The numbers below are calculated, not measured: density and mean nearest-neighbour distance for 12 crystals of space group Cm, obtained with PBEsol in VASP 6.6.1.

```
crystal,density (g/cm³),mean nearest-neighbour distance (Å)
ZnCd3HgTe5,6.3,2.74
LaY2ScO6,5.7,2.19
SnSeO,5.8,2.32
Ga5AsP4,4.4,2.36
NiPd2RuSi8,5.6,2.38
AlGa4Sb5,5.3,2.64
AlGa2In3As3P3,4.8,2.47
Ga2In4As3N3,6.2,2.22
Ga2In2SbAsP2,5.1,2.47
Al5As4P,3.5,2.42
Zn2CdTe2S,5.5,2.47
Ta3VSe10,5.8,2.39
```

If you compare the density column with the mean nearest-neighbour distance column, there is no clear pattern between them in this set. In this set, ZnCd3HgTe5 has the largest mean nearest-neighbour distance, 2.74 Å, and LaY2ScO6 the smallest, 2.19 Å. Whether every one of these crystals can be made is a separate question that these calculations do not answer. Some exist only on paper.